# Minimum direct gap and density of crystals that contain caesium

The minimum direct gap and density given below were computed for 14 crystals that contain caesium at the PBEsol level, with Quantum ESPRESSO 7.5 used for all runs.

```
crystal             structure  minimum direct gap (eV)  density (g/cm³)
CsNa2CuS2                P4mm                     0.58            3.102
CsRb5Au2Ge8              Pmm2                     0.99            4.886
CsTiCuN2                P-4m2                     1.02            5.256
Cs2AgSbI6               Fm-3m                     1.34            5.051
CsScNb2O7              P4/mmm                     1.45            4.865
Cs3CuO               P6_3/mmc                     1.59            4.357
CsInP2S6                 Imm2                     1.62            3.155
Cs2Te                    Pnma                     1.84            4.360
CsZnCl3                  R-3m                     3.14            3.930
Cs2ZrCl6                Fm-3m                     3.65            3.415
CsScTl2F6                I4/m                     4.15            5.883
CsNaYTlCl6              F-43m                     4.27            3.739
CsHClF                   Ima2                     5.17            3.242
CsMgF3       cubic perovskite                     6.89            4.884
```

The values of density show no clear dependence on minimum direct gap here.